A table of net spin moment per atom, mean nearest-neighbour distance and Fermi velocity for crystals of three elements

The net spin moment per atom, mean nearest-neighbour distance and Fermi velocity of 6 crystals of three elements fill the table below. None of these numbers is measured. VASP computes them all with PBE.

```
crystal            net moment per atom (μB)  mean nearest-neighbour distance (Å)  mean Fermi velocity (×10⁵ m/s)
Ca2NdIn (Heusler)                       1.2                               3.4851                             1.2
Co2NiRu (P-6m2)                         0.9                               2.5094                             2.5
CoCu2Pt (P2/m)                          0.5                               2.6053                             2.8
CoNi2Pt (R-3m)                          0.8                               2.5045                             3.0
FeCoPt2 (Pmmm)                          1.4                               2.6757                             3.1
MnRh2Ge (Heusler)                       1.2                               2.6313                             3.8
```

Between CoCu2Pt, at 0.5 μB, and FeCoPt2, at 1.4 μB, lie the net spin moments per atom of all the other crystals. Crystals with a larger net spin moment per atom mostly have a larger mean nearest-neighbour distance as well. Compare Co2NiRu with CoCu2Pt. The net spin moment per atom is larger for Co2NiRu, 0.9 μB against 0.5 μB, and still the mean nearest-neighbour distance of Co2NiRu is smaller: 2.5094 Å against 2.6053 Å.